# Calculated work function and surface energy of films that contain titanium

This table holds 11 films that contain titanium. Each row gives the work function and surface energy, calculated with PBEsol in GPAW.

| crystal | crystal structure | film | work function (eV) | surface energy (J/m²) |
|---|---|---|---|---|
| HfTiSi2(010) | Pmn2_1 | 19.9 Å | 2.8 | 2.850 |
| HfTiN(100) | Pmn2_1 | 7.8 Å | 3.3 | 2.719 |
| ZrTi2N3(10-10) | P-3m1 | 10.6 Å | 4.0 | 2.906 |
| TiMoN2(11-20) | P-6m2 | 8.5 Å | 4.1 | 2.914 |
| Ti3Co2NiSi3(110) | Amm2 | 5.2 Å | 4.1 | 2.848 |
| TiPdSi2(100) | Pmn2_1 | 9.8 Å | 4.4 | 1.298 |
| Ti2S2O(11-20) | P-6m2 | 10.0 Å | 4.5 | 0.910 |
| TiCoSiGe(100) | Pmn2_1 | 7.6 Å | 4.5 | 1.635 |
| TiNbSi4(010) | P2_1/m | 5.4 Å | 4.6 | 1.782 |
| TiIrSi2(100) | Pmn2_1 | 3.9 Å | 4.7 | 1.704 |
| TiAs(11-20) | NiAs type | 3.6 Å | 4.8 | 1.105 |

Crystals with a higher surface energy mostly have a smaller work function. An exception is TiNbSi4(010) against TiPdSi2(100). Its surface energy is higher (1.782 J/m² against 1.298 J/m²), yet its work function is larger (4.6 eV against 4.4 eV). The surface energy ranges from 0.910 J/m² for Ti2S2O(11-20) to 2.914 J/m² for TiMoN2(11-20). HfTiSi2(010) and ZrTi2N3(10-10) match closely in surface energy, at 2.850 J/m² and 2.906 J/m². In work function they differ clearly, with 2.8 eV and 4.0 eV.